# Computed values for crystals of two elements: transverse speed of sound, maximum zone-centre phonon frequency without LO shift and mean nearest-neighbour distance

The table below covers 17 crystals of two elements. For each one it gives the transverse speed of sound, maximum zone-centre phonon frequency without LO shift and mean nearest-neighbour distance as I computed them with PET-OMAD-S in UPET.

| crystal | structure | transverse speed of sound (km/s) | max. phonon at Γ, no LO shift (cm⁻¹) | mean nearest-neighbour distance (Å) |
|---|---|---|---|---|
| MgAu | CsCl type | 1.726 | 205 | 2.818 |
| Cu3Se2 | P4mm | 1.794 | 232 | 2.425 |
| LaGe | Pnma | 1.988 | 159 | 2.895 |
| InP | P4_2/mnm | 2.156 | 338 | 2.526 |
| ScCd | CsCl type | 2.196 | 175 | 3.017 |
| NaPt2 | cubic Laves | 2.379 | 251 | 2.796 |
| CuIr | Pmmn | 2.471 | 226 | 2.584 |
| Cu2Ir | P-3m1 | 2.496 | 245 | 2.541 |
| PtRe | Pmma | 2.552 | 181 | 2.677 |
| KH | rock salt | 2.670 | 442 | 2.803 |
| SiGe9 | Cm | 2.846 | 375 | 2.432 |
| Sc2Ge | P6_3/mmc | 3.013 | 259 | 2.791 |
| W3Ge4 | I4/mmm | 3.123 | 255 | 2.645 |
| Si5Sn | Imm2 | 3.490 | 488 | 2.384 |
| Si3Ge | P2/m | 3.889 | 488 | 2.360 |
| MoP | NiAs type | 4.093 | 449 | 2.446 |
| CoSi | P2_13 | 4.183 | 435 | 2.297 |

In general, the maximum zone-centre phonon frequency without LO shift and the transverse speed of sound go up together here. Where the maximum zone-centre phonon frequency without LO shift is higher, the transverse speed of sound tends to be higher too. I'd point to InP and PtRe as one exception. The maximum zone-centre phonon frequency without LO shift is 338 cm⁻¹ for InP and 181 cm⁻¹ for PtRe, while the transverse speed of sound is 2.156 km/s for InP and 2.552 km/s for PtRe, so the transverse speed of sound of InP is lower despite its higher maximum zone-centre phonon frequency without LO shift.

CoSi has the highest transverse speed of sound in the table at 4.183 km/s, and MgAu has the lowest transverse speed of sound at 1.726 km/s. The 4 crystals that contain silicon have a mean transverse speed of sound of 3.602 km/s, the others one of 2.512 km/s. KH and CoSi are a good example that a similar maximum zone-centre phonon frequency without LO shift doesn't mean a similar transverse speed of sound. The maximum zone-centre phonon frequency without LO shift values are 442 cm⁻¹ and 435 cm⁻¹, the transverse speed of sound values 2.670 km/s and 4.183 km/s.